## Exercise on crystals that contain vanadium: elastic constant C13, bulk modulus, elastic constant C11 and shear modulus

We start from 14 crystals that contain vanadium. For each of them the table gives the elastic constant C13, bulk modulus, elastic constant C11 and shear modulus, calculated at the PET-OMAD-S level with UPET.

| crystal | structure | C13 (GPa) | bulk modulus (GPa) | C11 (GPa) | shear modulus (GPa) |
|---|---|---|---|---|---|
| VAuO2 | R-3m | 13 | 59.49 | 270.91 | 25 |
| Sc3V3N8 | P-6 | 98 | 122.83 | 125.96 | 11 |
| BiVO4 | P4/nbm | 108 | 127.79 | 171.60 | 47 |
| V2Ga | I4/mmm | 100 | 157.58 | 214.95 | 64 |
| V2Pd | P4/nmm | 163 | 187.92 | 242.12 | 51 |
| TiV2N | P4/nmm | 133 | 197.62 | 326.97 | 72 |
| ZrVWC2 | R3m | 154 | 227.16 | 402.02 | 108 |
| NbVCN | P3m1 | 161 | 290.71 | 501.88 | 177 |
| Ta3NbV2N6 | P321 | 151 | 293.70 | 476.71 | 167 |
| Ta2VMoC4 | R-3m | 224 | 306.57 | 513.71 | 162 |
| V2WC3 | P-62c | 176 | 308.56 | 543.02 | 201 |
| VMoN2 | R-3m | 303 | 320.29 | 440.70 | 82 |
| V3MoN4 | P-6m2 | 163 | 324.48 | 595.70 | 236 |
| V2WN3 | P-62c | 188 | 334.77 | 588.39 | 226 |

Crystals with a higher bulk modulus mostly have a higher elastic constant C13 as well, although this is a tendency rather than a strict rule. The tendency does not hold for Ta3NbV2N6 and V2Pd. The bulk modulus of Ta3NbV2N6 is higher, 293.70 GPa against 187.92 GPa, but its elastic constant C13, 151 GPa, is lower than that of V2Pd, 163 GPa. V3MoN4 and Ta2VMoC4 likewise do not follow the pattern, because V3MoN4 combines the higher bulk modulus (324.48 GPa versus 306.57 GPa) with an elastic constant C13 that is lower (163 GPa versus 224 GPa).